Calculated formation energy, volume per atom and effective hole mass for crystals that contain selenium

Each row of the table is one of 10 crystals that contain selenium. The columns hold formation energy, volume per atom and effective hole mass. These were obtained from calculations with r2SCAN+D3(BJ) in VASP 6.6.1.

```
crystal	formation energy (eV/atom)	volume per atom (Å³)	hole mass (mₑ)
BiSb3Te2Se4 (Pm)	-0.2359	29.5	0.31
In4Se3S (C2/m)	-0.6811	28.9	0.26
In4Se3S (P3m1)	-0.6798	28.7	0.26
Bi2Sb2TeSe2S3 (Pm)	-0.3522	27.5	0.50
Al8Te4Se3S (P3m1)	-0.5994	27.5	0.46
Ga4TeSe3 (P2/m)	-0.5972	26.0	0.29
ZrHf2Se3S3 (P3m1)	-1.7253	23.8	0.28
W2Mo2Te3Se4S (Pm)	-0.5226	22.0	1.09
WMoTeSe2S (Pm)	-0.6274	21.1	0.99
WMoSe4 (Pmma)	-0.6850	20.5	0.89
```

The data show an inverse tendency. A larger effective hole mass generally comes with a smaller volume per atom. Bi2Sb2TeSe2S3 and ZrHf2Se3S3 are an example of an exception. Although the effective hole mass of Bi2Sb2TeSe2S3 is larger, at 0.50 mₑ against 0.28 mₑ, its volume per atom is larger, at 27.5 Å³ against 23.8 Å³. The mean effective hole mass is 0.99 mₑ for the 3 crystals that contain molybdenum and 0.34 mₑ for all others.